# Results for crystals of space group Cmmm: longitudinal speed of sound and shear modulus

The table below lists the longitudinal speed of sound and shear modulus of 17 crystals of space group Cmmm, which we calculate with PET-OMAD-S in UPET 0.3.1.

| crystal | longitudinal speed of sound (km/s) | shear modulus (GPa) |
|---|---|---|
| Zr3VC4 | 8.3 | 164.7 |
| ScAlGa2N4 | 8.3 | 138.5 |
| TaWO4 | 6.5 | 120.9 |
| W2MoO9 | 7.5 | 108.1 |
| TaNbW12 | 4.7 | 106.5 |
| ZrHfCo4Si4 | 6.4 | 104.8 |
| TaVAl6 | 6.8 | 90.1 |
| Al3PtRh2 | 5.6 | 87.4 |
| CaCuPt4 | 4.2 | 68.2 |
| BaSrFe4P4 | 5.4 | 58.0 |
| W2MoS8O | 5.8 | 39.1 |
| SrZn4Cu | 4.2 | 35.4 |
| Al3Ag | 5.2 | 30.2 |
| Pb3SeS2 | 3.3 | 24.2 |
| Li3BiSe4 | 3.8 | 23.8 |
| Ta3Nb | 3.7 | 23.2 |
| BaSrAl8 | 4.9 | 20.2 |

The longitudinal speed of sound and the shear modulus largely go together: a higher longitudinal speed of sound usually comes with a higher shear modulus. An exception is W2MoS8O: its longitudinal speed of sound of 5.8 km/s is higher than that of TaNbW12 (4.7 km/s), while its shear modulus of 39.1 GPa is lower than that of TaNbW12 (106.5 GPa).

Zr3VC4 has the highest shear modulus in the table, 164.7 GPa, and BaSrAl8 has the lowest, 20.2 GPa. Splitting the table, we find a mean shear modulus of 37.9 GPa for the 3 crystals that contain strontium and of 80.7 GPa for the rest.